We calculated band gap and lattice parameter a for 7 crystals with the rock-salt structure. The method was PBEsol+D3(BJ), and the program was GPAW. PBEsol+D3(BJ) usually gives band gaps below the measured values.

| crystal | band gap (eV) | a (Å) |
|---|---|---|
| ZnSe | 0.000 | 5.2026 |
| SrO | 3.228 | 5.0867 |
| CaO | 3.569 | 4.7321 |
| GeC | 0.000 | 4.3068 |
| MgO | 4.885 | 4.1799 |
| LiF | 9.085 | 4.0020 |
| BeO | 8.287 | 3.6156 |

As a tendency, a larger band gap goes with a smaller lattice parameter a. SrO and GeC go against the tendency. The band gap is larger for SrO, at 3.228 eV against 0.000 eV. Its lattice parameter a is still larger, at 5.0867 Å against 4.3068 Å. For the lattice parameter a, BeO marks the low end of the table and ZnSe the high end.